### Computed densities of states near the Fermi level for a set of crystals that contain silicon

What follows is a table of densities of states near the Fermi level for 16 crystals that contain silicon, computed with VASP at the r2SCAN+rVV10 level. Structural relaxation was done in a separate, earlier step with PBEsol, and the values here were computed on the resulting structures. The column with the mean atomic mass is taken from the formula of each crystal rather than from the calculations. The calculations say nothing about whether each of these crystals can be made, and a number of them exist only on paper.

| crystal | mean atomic mass (u) | DOS within 0.2 eV of the Fermi level (states/eV per atom) |
|---|---|---|
| HfPt2Si (P2_1/m) | 149.2 | 0.399 |
| Pt2SiGe (Pmma) | 122.7 | 0.150 |
| Pt2SiGe (P2_1/m) | 122.7 | 0.224 |
| PdPtSi2 (P2_1/m) | 89.4 | 0.221 |
| Ta2WSi6 (C222) | 79.4 | 0.272 |
| Ba3Al2Si2 (Immm) | 74.6 | 0.443 |
| La2PtSiO6 (R-3) | 59.7 | 0.756 |
| Al4SiPb (R3m) | 57.2 | 0.377 |
| NbSi4Ge4C (R3m) | 50.8 | 0.395 |
| TiSiGe (C2/c) | 49.5 | 0.331 |
| Si3Ge2SnC2 (Pmm2) | 46.5 | 0.203 |
| CoRuSi4 (P4/mmm) | 45.4 | 0.366 |
| V3Si (Pm-3n) | 45.2 | 1.407 |
| MnSi (P2_13) | 41.5 | 0.408 |
| CoNiSi4 (P4/mmm) | 38.3 | 0.167 |
| Si3GeC2 (Imm2) | 30.2 | 0.124 |

Of all entries, V3Si has the highest density of states near the Fermi level, at 1.407 states/eV per atom, while Si3GeC2 has the lowest density of states near the Fermi level, at 0.124 states/eV per atom. There is no evident connection between the mean atomic mass and the density of states near the Fermi level of the crystals listed here. Although the mean atomic mass of CoRuSi4 is close to that of V3Si, at 45.4 u compared with 45.2 u, the two crystals have clearly different densities of states near the Fermi level, 0.366 states/eV per atom for CoRuSi4 and 1.407 states/eV per atom for V3Si.